This table gives calculated defect formation energy and outward shift of the neighbours for 9 point defects in crystals that contain palladium. The calculations used PET-OMAD-S and were run in UPET 0.3.1.

```json
[
  {"crystal": "ZnPd6Pb", "crystal structure": "P4/mmm", "defect": "Zn-on-Pd antisite (site 2 of 2), cell of 32 atoms", "defect formation energy (eV)": -0.8, "mean outward shift of neighbours (Å)": -0.02},
  {"crystal": "Pd3Sn", "crystal structure": "Cu3Au type", "defect": "Sn-on-Pd antisite, cell of 32 atoms", "defect formation energy (eV)": 3.0, "mean outward shift of neighbours (Å)": 0.03},
  {"crystal": "NaYPd10", "crystal structure": "P6/mmm", "defect": "Pd vacancy (8-fold site), cell of 35 atoms", "defect formation energy (eV)": 1.4, "mean outward shift of neighbours (Å)": -0.10},
  {"crystal": "LiPd2Ge", "crystal structure": "Heusler", "defect": "Li-on-Pd antisite, cell of 32 atoms", "defect formation energy (eV)": 0.3, "mean outward shift of neighbours (Å)": 0.00},
  {"crystal": "Pd", "crystal structure": "P6_3/mmc", "defect": "Pd vacancy (site 1 of 2), cell of 35 atoms", "defect formation energy (eV)": 1.4, "mean outward shift of neighbours (Å)": -0.04},
  {"crystal": "TiPd2WSi4", "crystal structure": "P4/mmm", "defect": "Pd-on-W antisite, cell of 32 atoms", "defect formation energy (eV)": 0.0, "mean outward shift of neighbours (Å)": 0.00},
  {"crystal": "PdPtW", "crystal structure": "Imm2", "defect": "Pd-on-W antisite, −1.2% biaxial strain in the (001) plane, cell of 27 atoms", "defect formation energy (eV)": 0.4, "mean outward shift of neighbours (Å)": 0.02},
  {"crystal": "SrPd2", "crystal structure": "cubic Laves", "defect": "Sr vacancy, cell of 23 atoms", "defect formation energy (eV)": 2.2, "mean outward shift of neighbours (Å)": -0.06},
  {"crystal": "SrPd2Ge2", "crystal structure": "I4/mmm", "defect": "Pd-on-Ge antisite, cell of 25 atoms", "defect formation energy (eV)": 0.7, "mean outward shift of neighbours (Å)": 0.13}
]
```

The outward shift of the neighbours and the defect formation energy of these crystals show no evident connection. Among these crystals, the Pd-on-Ge antisite in SrPd2Ge2 shows the largest outward shift of the neighbours (0.13 Å), while the Pd vacancy in NaYPd10 shows the smallest (-0.10 Å). The defects are neutral, and their energies refer to atoms exchanged with the pure elements.